Computed values of band gaps in crystals that contain carbon

VASP 6.6.1 was used with PBE0 to calculate band gaps. The calculations cover 14 crystals that contain carbon. The table below gives the results. The calculations start from structures that had already been relaxed with PBE. The chemical formula alone gives the mean atomic mass. It is listed for reference, not as a calculated result.

```
crystal	structure	mean atomic mass (u)	band gap (eV)
CO2	P4_32_12	14.7	9.639
Ti2CO6	C222	22.6	5.482
TiC2O6	C222	18.7	5.001
SiCO4	Cmmm	17.3	4.097
SiC	wurtzite	20.0	3.932
SiC	P6_3mc	20.0	3.705
Si5GeC6	P3m1	23.8	3.373
Al4C3	R-3m	20.6	2.895
TiSiC2	P6_3mc	25.0	2.727
Si4SnC5	I-4m2	29.1	2.644
SiSnC2	P-4m2	42.7	2.608
Ag4GeCS6	Cm	59.0	2.200
Ag2CS3	Cmc2_1	54.0	1.861
Si5PbC6	P3m1	35.0	1.625
```

The band gap ranges from 1.625 eV for Si5PbC6 to 9.639 eV for CO2. The mean atomic mass and the band gap mostly move in opposite directions. Where the mean atomic mass is higher, the band gap is usually smaller.

Ti2CO6 and SiC (wurtzite) are an example of an exception. Although the mean atomic mass of Ti2CO6 is higher, at 22.6 u against 20.0 u, its band gap is larger, at 5.482 eV against 3.932 eV. The mean band gap is 6.055 eV for the 4 crystals that contain oxygen and 2.757 eV for all others.